### Work function and density of states near the Fermi level of films that contain germanium

Calculations with PBE, run in GPAW, provide the work function and density of states near the Fermi level of the 11 films that contain germanium listed below. Before the calculations, the structures were relaxed with PBEsol.

| crystal | crystal structure | film | work function (eV) | DOS within 0.2 eV of the Fermi level (states/eV per atom) |
|---|---|---|---|---|
| ZrTiSi2Ge2(100) | C2 | 8.7 Å | 4.01 | 0.449 |
| VGeSn(010) | Fdd2 | 11.2 Å | 4.24 | 0.892 |
| MnAlGe(100) | P4/nmm | 7.7 Å | 4.56 | 0.633 |
| Ti2Si3Ge(100) | C2 | 4.2 Å | 4.25 | 0.608 |
| TiNiGe2(100) | Pmn2_1 | 3.9 Å | 4.43 | 0.613 |
| Ca2AgGe(010) | Amm2 | 7.7 Å | 2.96 | 0.603 |
| NbCo6Ge6(10-11) | P6/mmm | 3.7 Å | 4.52 | 0.900 |
| TaGe2(0001) | P6_222 | 6.7 Å | 4.36 | 0.938 |
| SrNi2Ge2(100) | I4/mmm | 8.3 Å | 3.88 | 0.554 |
| Pt4Si2GeSn(100) | – | 7 Å, Sn at the surface | 4.68 | 0.385 |
| PtIrSiGe(010) | Pmc2_1 | 18.2 Å | 4.87 | 0.187 |

At the upper end of the range of densities of states near the Fermi level stands TaGe2(0001) with 0.938 states/eV per atom, and at the lower end PtIrSiGe(010) with 0.187 states/eV per atom. The values of the work function and the density of states near the Fermi level vary independently of each other in this table, as far as can be seen.